### Calculated elastic constant C33, Young's modulus and volume per atom for crystals that contain nitrogen

We calculated the elastic constant C33, Young's modulus and volume per atom of 17 crystals that contain nitrogen with PET-OMat-S, using UPET. The results are shown in the table below.

| crystal | structure | C33 (GPa) | Young's modulus (GPa) | volume per atom (Å³) |
|---|---|---|---|---|
| TiMo2N3 | P-3m1 | 673 | 478.8 | 9.960 |
| Mn3Co3Ni2N2 | P-4m2 | 205 | 190.7 | 10.376 |
| TiTa2Nb2N5 | R3m | 336 | 228.0 | 10.686 |
| TaNb3N4 | P-6m2 | 615 | 450.8 | 10.885 |
| ZrMo2CN2 | I4/mmm | 580 | 270.7 | 10.998 |
| Sc2Ga2InN5 | R-3m | 375 | 252.1 | 11.147 |
| Y2Sc5N7 | R-3m | 380 | 327.6 | 12.422 |
| NbMoN | P4/nmm | 492 | 362.7 | 12.664 |
| ScGa2N3 | P3m1 | 304 | 178.5 | 12.747 |
| Ti2Mo2CN | I-4m2 | 238 | 213.4 | 12.761 |
| InSiCN | P3m1 | 406 | 260.1 | 12.873 |
| ZrWN | P3m1 | 394 | 236.5 | 14.035 |
| AlIn2N3 | I-4m2 | 188 | 178.4 | 14.052 |
| AlGa2AsN2 | P3m1 | 247 | 144.2 | 14.950 |
| YGaN2 | R3m | 209 | 87.9 | 15.189 |
| KLiHfN2 | P-4m2 | 78 | 63.9 | 17.528 |
| AlIn2Sb2N | P3m1 | 98 | 38.9 | 26.741 |

The crystal with the largest volume per atom is AlIn2Sb2N (26.741 Å³), and the one with the smallest volume per atom is TiMo2N3 (9.960 Å³). Comparing any two crystals in the table, the one with the higher Young's modulus will usually have the smaller volume per atom. This is a general pattern rather than a rule without exceptions. NbMoN does not follow this pattern. Its Young's modulus of 362.7 GPa is higher than the 190.7 GPa of Mn3Co3Ni2N2, yet its volume per atom, 12.664 Å³, is larger than that of Mn3Co3Ni2N2 (10.376 Å³). If we pick out the 3 crystals that contain aluminium, their mean volume per atom comes to 18.581 Å³. The others have a mean volume per atom of 12.448 Å³.